## Results for crystals that contain oxygen: effective electron mass and minimum direct gap

The following table holds calculated effective electron mass and minimum direct gap for 9 crystals that contain oxygen. The calculations used GLLB-SC and were run in GPAW. The structures entering these calculations are those obtained earlier by relaxation with HSE06. Mean atomic masses are given by the formula of each crystal and are not calculated results.

```
crystal            mean atomic mass (u)  electron mass (mₑ)  minimum direct gap (eV)
Ba2TaBiO6 (C2/m)                  76.06               0.586                     4.36
NbAlPb2O6 (Fm-3m)                 63.03               0.735                     4.53
BaTiO3 (Amm2)                     46.64               0.981                     4.82
CaSn2O5 (C2/c)                    44.69               0.372                     4.05
CdTiO3 (I4/mcm)                   41.65               0.371                     3.64
ZrO2 (P4_2/nmc)                   41.07               1.029                     7.32
Nb2O5 (C2/m)                      37.97               0.765                     5.27
TiZnO3 (I4/mcm)                   32.25               0.360                     3.38
SiGeO4 (I-4)                      27.45               0.621                     8.56
```

On the whole, a larger minimum direct gap goes with a larger effective electron mass. The tendency does not hold for SiGeO4 and BaTiO3. Although SiGeO4 has a larger minimum direct gap (8.56 eV, compared with 4.82 eV), its effective electron mass is smaller: 0.621 mₑ against 0.981 mₑ. With 1.029 mₑ, ZrO2 has the largest effective electron mass of all, while the effective electron mass of TiZnO3, 0.360 mₑ, is the smallest in the table.